**Crystals that contain gallium: computed minimum optical phonon frequency and formation energy**

We calculated the minimum optical phonon frequency and formation energy of 15 crystals that contain gallium. The method was MACE-MPA-0+D3(BJ), and the program was MACE 0.3.16. The results are in the table. The mean atomic mass was not a result of the calculations. It followed from the formula.

```
crystal            mean atomic mass (u)  min. optical phonon at Γ (cm⁻¹)  formation energy (eV/atom)
Al2Ga2Sb3P (Pm)                   73.71                            52.34                     −0.1556
TaGaPb2N4 (P4mm)                  90.14                          −151.04                     −0.2427
GaTlTeSe (R3m)                   120.17                            36.71                     −0.2519
Ga2In6Te3Se5 (Pm)                100.38                            15.70                     −0.4120
Ga2TeSe (Cm)                      86.50                            40.50                     −0.4299
AlGaIn2Se6 (Cm)                   80.02                            33.38                     −0.5870
GaN (wurtzite)                    41.87                           133.66                     −0.6368
Ga2SeS (R3m)                      62.62                            66.02                     −0.6569
Al5GaN6 (R32)                     24.06                           −29.89                     −1.2639
MgGaInO4 (Imma)                   38.98                            87.72                     −2.2054
LuGaIn2O6 (R3)                    57.03                           124.22                     −2.3642
ScGaO3 (I4/mcm)                   32.54                          −323.45                     −2.6022
YGaO3 (R-3c)                      41.33                           −89.91                     −2.8944
LuGaO3 (Imm2)                     58.54                           −96.77                     −2.9201
Y3GaO6 (R3)                       43.24                           143.95                     −3.2775
```

Mean atomic mass and formation energy tended to rise together. A higher mean atomic mass usually came with a higher formation energy. The tendency failed for LuGaO3 and Al5GaN6. LuGaO3 had a higher mean atomic mass (58.54 u against 24.06 u). But its formation energy of −2.9201 eV/atom was lower than the −1.2639 eV/atom of Al5GaN6. The 6 crystals that contain oxygen had a mean formation energy of −2.7106 eV/atom. The others averaged −0.5152 eV/atom.

The table listed imaginary frequencies as negative numbers. So each negative entry pointed to an instability. The structure was not stable in this form.